### Formation energy, volume per atom, degree of spin polarisation near the Fermi level and maximum atomic spin moment of crystals that contain cobalt

The table lists the formation energy, volume per atom, degree of spin polarisation near the Fermi level and maximum atomic spin moment of 9 crystals that contain cobalt, all calculated with r2SCAN-L in VASP 6.6.1. These results say nothing about whether every crystal here can be made. Some of them exist only on paper.

```
crystal            formation energy (eV/atom)  volume per atom (Å³)  degree of spin polarisation (%)  max. spin moment of an atom (μB)
Co2ReGe (Heusler)                       0.254                  12.8                               23                               1.8
MnCoPtGe (F-43m)                       -0.241                  13.9                               43                               3.8
Co6PdRu (Pmm2)                          0.139                  11.9                               47                               1.8
MnCoAuGe (F-43m)                        0.137                  15.1                               50                               3.9
Co6NiPd (Pmm2)                          0.042                  11.3                               70                               1.8
MnCoRhGe (F-43m)                       -0.342                  12.9                               87                               3.5
MnCoIrGe (F-43m)                       -0.281                  13.2                               93                               3.4
MnCo2Ge (Heusler)                      -0.275                  11.6                               94                               3.1
CrCo2Ge (Heusler)                      -0.124                  11.6                               99                               2.2
```

- In most pairs of crystals, the one with the larger volume per atom also has the larger maximum atomic spin moment.
- Co2ReGe and MnCo2Ge go against this tendency. Co2ReGe has the larger volume per atom (12.8 Å³ against 11.6 Å³), yet its maximum atomic spin moment, 1.8 μB, is smaller than that of MnCo2Ge, 3.1 μB.
- Of all entries, MnCoAuGe has the largest volume per atom, 15.1 Å³, and Co6NiPd the smallest, 11.3 Å³.
- With volumes per atom of 12.8 Å³ and 12.9 Å³, Co2ReGe and MnCoRhGe are close in volume per atom. Their maximum atomic spin moments differ clearly, at 1.8 μB and 3.5 μB.